# Calculated Fermi velocity and density of states near the Fermi level for crystals of space group P2_1/m

We calculate the Fermi velocity and density of states near the Fermi level of 7 crystals of space group P2_1/m with PBE in Elk and collect the values in the table below. A relaxation with PBEsol provides the crystal structures used here. We obtain the mean atomic mass from the formula, not from the calculations.

```
crystal	mean Fermi velocity (×10⁵ m/s)	mean atomic mass (u)	DOS within 0.2 eV of the Fermi level (states/eV per atom)
WMo	7.40	139.90	0.514
NbMo	6.54	94.43	0.623
TiMo	3.30	71.91	1.132
HfNb	2.98	135.70	1.339
TaNb	4.28	136.93	1.340
ZrNb	3.18	92.06	1.456
NbV	3.16	71.92	1.560
```

Crystals with a higher Fermi velocity mostly have a lower density of states near the Fermi level. Compare ZrNb with HfNb: ZrNb has the higher Fermi velocity (3.18 ×10⁵ m/s versus 2.98 ×10⁵ m/s) but the higher density of states near the Fermi level (1.456 states/eV per atom versus 1.339 states/eV per atom). The Fermi velocity ranges from 2.98 ×10⁵ m/s for HfNb to 7.40 ×10⁵ m/s for WMo.